The table below lists the work function, surface energy and density of states near the Fermi level of 10 films that contain bismuth, as calculated with PBEsol in VASP.

| crystal | crystal structure | film | work function (eV) | surface energy (J/m²) | DOS within 0.2 eV of the Fermi level (states/eV per atom) |
|---|---|---|---|---|---|
| BiAs(100) | C2/m | 10.8 Å | 4.3 | 0.29 | 0.15 |
| InNi2Bi(100) | Pmn2_1 | 4.0 Å | 4.1 | 0.89 | 0.80 |
| GaNiIrBi(100) | Pmn2_1 | 7.8 Å | 4.3 | 1.04 | 0.58 |
| LiPd2Bi(110) | P4/mmm | 4.8 Å | 3.9 | 0.45 | 0.36 |
| FeBi2(101) | I4/mcm | 6.5 Å | 4.2 | 0.51 | 1.03 |
| PtBi2(100) | I4/mmm | 10.2 Å | 4.4 | 0.56 | 0.27 |
| SnBi(100) | I-4m2 | 12.4 Å | 4.0 | 0.32 | 0.51 |
| LiBi(110) | P4/mmm | 7.1 Å | 4.2 | 0.49 | 0.46 |
| YBi(001) | rock salt | 18.7 Å | 4.1 | 0.57 | 0.13 |
| Ba2Bi3(010) | Immm | 3.9 Å | 4.2 | 0.55 | 1.30 |

In this table, work function and surface energy show no clear relation to each other. Looking at the work function column, PtBi2(100) stands at the top with 4.4 eV, whereas LiPd2Bi(110), at 3.9 eV, has the smallest work function of the table.